A table of bulk modulus, longitudinal speed of sound, Poisson's ratio and density of states near the Fermi level for crystals with the rock-salt structure

Collected here are the bulk modulus, longitudinal speed of sound, Poisson's ratio and density of states near the Fermi level of 8 crystals with the rock-salt structure, as obtained from rev-vdW-DF2 calculations in CP2K.

```json
[
  {"crystal": "ScN", "bulk modulus (GPa)": 205, "longitudinal speed of sound (km/s)": 9.877, "Poisson's ratio": 0.189, "DOS within 0.2 eV of the Fermi level (states/eV per atom)": 0.02},
  {"crystal": "ZrC", "bulk modulus (GPa)": 235, "longitudinal speed of sound (km/s)": 8.318, "Poisson's ratio": 0.210, "DOS within 0.2 eV of the Fermi level (states/eV per atom)": 0.15},
  {"crystal": "TaC", "bulk modulus (GPa)": 335, "longitudinal speed of sound (km/s)": 6.644, "Poisson's ratio": 0.220, "DOS within 0.2 eV of the Fermi level (states/eV per atom)": 0.30},
  {"crystal": "HfN", "bulk modulus (GPa)": 278, "longitudinal speed of sound (km/s)": 6.008, "Poisson's ratio": 0.248, "DOS within 0.2 eV of the Fermi level (states/eV per atom)": 0.30},
  {"crystal": "ZrN", "bulk modulus (GPa)": 258, "longitudinal speed of sound (km/s)": 8.038, "Poisson's ratio": 0.249, "DOS within 0.2 eV of the Fermi level (states/eV per atom)": 0.33},
  {"crystal": "NbN", "bulk modulus (GPa)": 314, "longitudinal speed of sound (km/s)": 7.686, "Poisson's ratio": 0.322, "DOS within 0.2 eV of the Fermi level (states/eV per atom)": 0.50},
  {"crystal": "CdO", "bulk modulus (GPa)": 132, "longitudinal speed of sound (km/s)": 4.966, "Poisson's ratio": 0.341, "DOS within 0.2 eV of the Fermi level (states/eV per atom)": 0.27},
  {"crystal": "InSe", "bulk modulus (GPa)": 52, "longitudinal speed of sound (km/s)": 3.451, "Poisson's ratio": 0.356, "DOS within 0.2 eV of the Fermi level (states/eV per atom)": 0.52}
]
```

On the whole, a higher Poisson's ratio goes with a higher density of states near the Fermi level in this table. Against this trend, CdO has a higher Poisson's ratio than ZrN (0.341 and 0.249), but a density of states near the Fermi level that is lower, 0.27 states/eV per atom as opposed to 0.33 states/eV per atom. InSe has the highest density of states near the Fermi level in the table, 0.52 states/eV per atom, and ScN the lowest density of states near the Fermi level, 0.02 states/eV per atom.